**Data on energy above the bulk and band gap for single layers that contain sulfur**

We report the calculated energy above the bulk and band gap of 14 single layers that contain sulfur. All values come from rVV10 runs in VASP.

| crystal | energy above the bulk (J/m²) | band gap (eV) |
|---|---|---|
| TiTeS | 0.416 | 0.0 |
| VSnS4 | 0.417 | 0.0 |
| FeS | 0.484 | 0.0 |
| Sn2TeSeS2 | 0.380 | 0.0 |
| TiSeS | 0.428 | 0.0 |
| Hf2TiSe4S2 | 0.391 | 0.2 |
| Sn4TeS7 | 0.360 | 0.7 |
| InGe2SbS5 | 0.398 | 0.9 |
| CdSnSeS | 0.375 | 1.0 |
| GeSnSeS | 0.474 | 1.3 |
| Ge3SnSe2S2 | 0.512 | 1.4 |
| MoSeS | 0.465 | 1.5 |
| Th2SeS5 | 0.328 | 1.5 |
| V2Pd3S8 | 0.454 | 1.7 |

Knowing the band gap of a crystal in this table says little about its energy above the bulk. The mean band gap is 0.1 eV among the 3 crystals that contain titanium and 0.9 eV among the others.